### Crystals of space group P3m1 compared by elastic constant C11 and Debye temperature

For 8 crystals of space group P3m1 we tabulate the elastic constant C11 and Debye temperature. These are computed results, obtained with PET-OMat-S+D3(BJ) using UPET 0.3.1. We include the mean atomic mass for comparison, but it is derived from the formula rather than from the calculations.

| crystal | C11 (GPa) | mean atomic mass (u) | elastic Debye temperature (K) |
|---|---|---|---|
| InBSbP | 126.5 | 69.6 | 330.26 |
| Al2GaSbAs2 | 111.8 | 65.9 | 317.04 |
| AlInAsP | 110.9 | 61.9 | 314.53 |
| Ga2SbAs | 101.0 | 84.0 | 265.27 |
| AlInSbAs | 89.3 | 84.6 | 246.36 |
| Zn3CdTe2Se2 | 73.0 | 90.2 | 199.56 |
| ZnCdHgTe3 | 59.7 | 126.9 | 154.79 |
| MgZnCd2Te4 | 58.2 | 103.1 | 164.70 |

For the elastic constant C11, the extremes are InBSbP (126.5 GPa) and MgZnCd2Te4 (58.2 GPa), the former being the highest and the latter the lowest. The Debye temperature and the elastic constant C11 tend to rise together: a higher Debye temperature mostly goes with a higher elastic constant C11. Compare MgZnCd2Te4 with ZnCdHgTe3. The Debye temperature is 164.70 K for MgZnCd2Te4 and 154.79 K for ZnCdHgTe3, so MgZnCd2Te4 has the higher Debye temperature, but its elastic constant C11 is lower: 58.2 GPa against 59.7 GPa. The mean elastic constant C11 is 63.6 GPa among the 3 crystals that contain cadmium and 107.9 GPa among those that do not.

Calculations of this kind do not show whether all of these crystals can actually be made, and some of them exist only on paper.